### Computed mean nearest-neighbour distance and band gap of crystals of three elements

The values of mean nearest-neighbour distance and band gap in the table come from PBE calculations in VASP on 8 crystals of three elements.

| crystal | structure | mean nearest-neighbour distance (Å) | band gap (eV) |
|---|---|---|---|
| CuAu2Sn | P3m1 | 2.72 | 0.00 |
| TiGeSe4 | Cmmm | 2.54 | 0.00 |
| CoNi2Cu4 | Imm2 | 2.48 | 0.00 |
| MgCuSe2 | P3m1 | 2.46 | 0.00 |
| NbAlO4 | P2_1/c | 1.94 | 1.69 |
| TiSi2C3 | P3m1 | 1.93 | 0.94 |
| Si7PbC8 | P3m1 | 1.91 | 0.23 |
| Si3Ge3N8 | P-6 | 1.78 | 3.00 |

A larger mean nearest-neighbour distance tends to go with a smaller band gap in this set. An exception is NbAlO4, whose mean nearest-neighbour distance of 1.94 Å is larger than that of Si7PbC8 (1.91 Å), while its band gap, 1.69 eV, is larger than that of Si7PbC8, 0.23 eV. The mean nearest-neighbour distance barely separates NbAlO4 (1.94 Å) from Si7PbC8 (1.91 Å), yet their band gap differs clearly, at 1.69 eV and 0.23 eV.